# Crystals of space group Cmmm that contain oxygen: lattice parameter b and lattice parameter a

The table holds the lattice parameter b and lattice parameter a of 13 crystals of space group Cmmm that contain oxygen. All values are my own calculations with LDA, run in ABINIT 10.8.3.

\begin{tabular}{lrr}
\hline
crystal & b (Å) & a (Å) \\
\hline
Si3GeO8 & 5.96 & 5.92 \\
TiSi3O8 & 6.05 & 5.96 \\
Si3SnO8 & 6.15 & 5.97 \\
Si2GeSnO8 & 6.23 & 6.08 \\
HfSiO4 & 6.43 & 6.26 \\
HfSi2SnO8 & 6.40 & 6.27 \\
Si2SnPbO8 & 6.46 & 6.29 \\
NbAlO4 & 6.43 & 6.33 \\
GeSnO4 & 6.49 & 6.38 \\
HfGeO4 & 6.55 & 6.43 \\
HfSnO4 & 6.75 & 6.70 \\
ZrSnO4 & 6.81 & 6.74 \\
NaLiTa2O6 & 7.58 & 7.55 \\
\hline
\end{tabular}

Crystals with a larger lattice parameter a mostly have a larger lattice parameter b as well, though not without exceptions. HfSi2SnO8 does not fit this: its lattice parameter a is larger than that of HfSiO4 (6.27 Å against 6.26 Å), yet its lattice parameter b is smaller (6.40 Å against 6.43 Å). Mean lattice parameter a: 6.11 Å over the 7 crystals that contain silicon, 6.69 Å over the rest. Calculations like these do not show whether all of these crystals can be made, and some of them exist only on paper.